On the formation energy, maximum zone-centre phonon frequency without LO shift, mean nearest-neighbour distance and density of crystals that contain germanium

The following table holds the formation energy, maximum zone-centre phonon frequency without LO shift, mean nearest-neighbour distance and density of 13 crystals that contain germanium. Each value was obtained from a PBEsol calculation in VASP.

| crystal | formation energy (eV/atom) | max. phonon at Γ, no LO shift (cm⁻¹) | mean nearest-neighbour distance (Å) | density (g/cm³) |
|---|---|---|---|---|
| MgGeCS (Pmm2) | -0.053 | 702 | 2.10 | 3.52 |
| Zr3Ge3N8 (R-3m) | -0.714 | 826 | 2.04 | 6.06 |
| SiGe3 (C2/m) | 0.022 | 459 | 2.41 | 4.65 |
| TaSiGe2 (P-4m2) | 0.705 | 325 | 2.44 | 6.40 |
| Si3Ge5Sn2 (C2) | 0.036 | 389 | 2.45 | 4.78 |
| BeAg2GeS4 (I-42m) | -0.405 | 559 | 2.24 | 4.60 |
| Zr2SiGeS2 (P-4m2) | -1.303 | 325 | 2.61 | 5.68 |
| MnPtGe (P6_3/mmc) | -0.280 | 233 | 2.56 | 12.35 |
| GeSnO4 (P-42_1m) | -1.746 | 782 | 1.93 | 6.56 |
| Si3Ge (Pmc2_1) | 0.018 | 487 | 2.36 | 3.16 |
| GeCO4 (F-43m) | -1.085 | 1244 | 1.43 | 2.75 |
| SiGe5 (Imm2) | 0.007 | 386 | 2.42 | 4.87 |
| GeSn5N8 (Pm) | 0.148 | 807 | 1.98 | 5.91 |

The mean nearest-neighbour distance and the maximum zone-centre phonon frequency without LO shift broadly run in opposite directions. One exception is Zr3Ge3N8. Its mean nearest-neighbour distance of 2.04 Å exceeds the 1.93 Å of GeSnO4, but its maximum zone-centre phonon frequency without LO shift (826 cm⁻¹) is higher than that of GeSnO4 (782 cm⁻¹). Averaged over the 6 crystals that contain silicon, the maximum zone-centre phonon frequency without LO shift is 395 cm⁻¹. For the remaining crystals the mean is 736 cm⁻¹.